A comparison of mean nearest-neighbour distance, ionisation energy and surface energy in films that contain silicon

The table below lists the mean nearest-neighbour distance, ionisation energy and surface energy of 9 films that contain silicon, calculated with PBEsol in GPAW 26.7.0.

| crystal | crystal structure | film | mean nearest-neighbour distance (Å) | ionisation energy (eV) | surface energy (J/m²) |
|---|---|---|---|---|---|
| Si2GeC(100) | Pmn2_1 | 8.2 Å | 1.9970 | 4.88 | 0.8 |
| SiO2(0001) | P3_121 | 10.9 Å | 1.6074 | 8.39 | 2.3 |
| Si7C(11-20) | P3m1 | 9.1 Å | 2.1560 | 4.95 | 0.8 |
| Ge2SiN4(010) | P2_1/m | 7.6 Å | 1.7516 | 5.94 | 2.4 |
| SnSiO4(100) | I-4 | 13.1 Å | 1.6975 | 8.09 | 0.7 |
| Si3GeC2(100) | C2 | 14.9 Å | 1.9656 | 5.17 | 1.5 |
| SiGeO4(110) | C222_1 | 5.0 Å | 1.6722 | 8.48 | 0.6 |
| Al2SiO5(001) | Cmcm | 13.6 Å | 1.7770 | 7.89 | 1.5 |
| ZnSiN2(11-20) | R3m | 7.7 Å | 1.7637 | 5.57 | 1.3 |

Of all entries, Si7C(11-20) has the largest mean nearest-neighbour distance and SiO2(0001) the smallest mean nearest-neighbour distance, at 2.1560 Å and 1.6074 Å respectively. The data suggest an inverse tendency: where the mean nearest-neighbour distance is larger, the ionisation energy is usually lower. One departure from the trend concerns Si7C(11-20) and Si2GeC(100). With 2.1560 Å against 1.9970 Å, Si7C(11-20) has the larger mean nearest-neighbour distance, but its ionisation energy (4.95 eV) is higher than that of Si2GeC(100) (4.88 eV). For Al2SiO5(001) the mean nearest-neighbour distance is 1.7770 Å, for ZnSiN2(11-20) it is 1.7637 Å, practically the same. Their ionisation energy, however, is 7.89 eV and 5.57 eV respectively.